Consider the 12 crystals that contain strontium in the table below, whose density, mean nearest-neighbour distance and band gap have been obtained from LDA calculations run in ABINIT 10.8.3. Note that the column for the mean atomic mass comes from the formula alone and not from the calculations.

```
crystal     structure  density (g/cm³)  mean nearest-neighbour distance (Å)  band gap (eV)  mean atomic mass (u)
SrHg        CsCl type              8.4                                 3.34           0.00                 144.1
Sr2CaBi2        P-3m1              5.9                                 3.28           0.18                 126.7
SrI2         fluorite              4.8                                 3.37           2.74                 113.8
SrAg5          P6/mmm              8.7                                 2.84           0.00                 104.5
SrPd5          P6/mmm              9.8                                 2.71           0.00                 103.3
SrBr2        fluorite              4.4                                 3.11           4.05                  82.5
SrS         rock salt              3.9                                 2.95           2.14                  59.8
BaSrHfTiO6       Pmm2              7.1                                 2.09           2.55                  54.7
SrCl2        fluorite              3.4                                 2.94           5.10                  52.8
SrO         rock salt              5.3                                 2.53           3.13                  51.8
Sr3MgO4         Pm-3m              4.9                                 2.46           2.21                  43.9
Sr3CaF8         Pm-3m              4.4                                 2.37           6.90                  37.9
```

The density and the band gap tend to move in opposite directions: where the density is higher, the band gap is usually smaller. One exception is SrO compared with SrS. Its density of 5.3 g/cm³ exceeds the 3.9 g/cm³ of SrS, while its band gap of 3.13 eV is larger than the 2.14 eV of SrS. Along SrCl2 5.10 eV, SrBr2 4.05 eV, SrI2 2.74 eV, where only one element is exchanged for its heavier neighbour in the same group, the band gap goes down each time.